### Table of elastic constant C11 and elastic constant C13 for crystals that contain lithium

For 8 crystals that contain lithium, we calculated the elastic constant C11 and elastic constant C13 with PET-MAD-S 1.6, using UPET 0.3.1, and gathered the results in the table. Mean atomic masses need no calculations of this kind, since the formula fixes them.

```json
[
  {"crystal": "Li2Pt3SN8 (R-3m)", "C11 (GPa)": 227.88, "mean atomic mass (u)": 53.09, "C13 (GPa)": 98.35},
  {"crystal": "Ca4Li2CdAg (R-3m)", "C11 (GPa)": 50.63, "mean atomic mass (u)": 49.31, "C13 (GPa)": 13.20},
  {"crystal": "LiSbSe2 (R-3m)", "C11 (GPa)": 79.26, "mean atomic mass (u)": 71.66, "C13 (GPa)": 21.09},
  {"crystal": "LiCdAg2 (P4/mmm)", "C11 (GPa)": 66.18, "mean atomic mass (u)": 83.77, "C13 (GPa)": 57.47},
  {"crystal": "LiAlCd2Se4 (I-42m)", "C11 (GPa)": 59.15, "mean atomic mass (u)": 71.83, "C13 (GPa)": 37.04},
  {"crystal": "LiIn2Cu3 (P-3m1)", "C11 (GPa)": 70.38, "mean atomic mass (u)": 71.20, "C13 (GPa)": 48.27},
  {"crystal": "Cs2LiAsBr6 (P4/mmm)", "C11 (GPa)": 44.02, "mean atomic mass (u)": 82.71, "C13 (GPa)": 10.07},
  {"crystal": "Li6Mg5Al (P3m1)", "C11 (GPa)": 59.33, "mean atomic mass (u)": 15.85, "C13 (GPa)": 11.47}
]
```

Li2Pt3SN8 has the highest elastic constant C13 in the table, at 98.35 GPa, and Cs2LiAsBr6 the lowest, at 10.07 GPa. The elastic constant C13 generally follows the elastic constant C11. Crystals with a higher elastic constant C11 mostly show a higher elastic constant C13, even if not all of them do. Not every crystal fits. LiSbSe2 has an elastic constant C11 of 79.26 GPa and LiCdAg2 one of 66.18 GPa, so the elastic constant C11 of LiSbSe2 is higher. Yet the elastic constant C13 of LiSbSe2 is lower: 21.09 GPa against 57.47 GPa.